Calculations with PW91 in GPAW 26.7.0 provide the Fermi velocity and density of states near the Fermi level of 9 crystals of four elements, which are given in the table below. The crystal structures had been relaxed with PBE before these calculations. The mean atomic mass is not a result of the calculations. It follows directly from the chemical formula.

| crystal | mean Fermi velocity (×10⁵ m/s) | DOS within 0.2 eV of the Fermi level (states/eV per atom) | mean atomic mass (u) |
|---|---|---|---|
| YMgCdAu (F-43m) | 6.4 | 0.51 | 106 |
| HgSnTeS (R3m) | 6.2 | 0.39 | 120 |
| GaInSbP (R3m) | 3.6 | 0.16 | 84 |
| TaNbAsP (Imm2) | 3.3 | 0.15 | 95 |
| InBSbAs (Pmm2) | 6.5 | 0.48 | 81 |
| YMgInAu (F-43m) | 8.2 | 0.35 | 106 |
| LuScBiSb (R3m) | 6.6 | 0.18 | 138 |
| AlGaSbN (Pmm2) | 7.3 | 0.31 | 58 |
| AlFeSbN (P3m1) | 5.1 | 0.56 | 55 |

In this table, the Fermi velocity and the mean atomic mass show no clear relation. YMgInAu shows the highest Fermi velocity in the table (8.2 ×10⁵ m/s), while the lowest belongs to TaNbAsP (3.3 ×10⁵ m/s). InBSbAs and LuScBiSb have nearly the same Fermi velocity (6.5 ×10⁵ m/s and 6.6 ×10⁵ m/s) but clearly different mean atomic masses: 81 u and 138 u.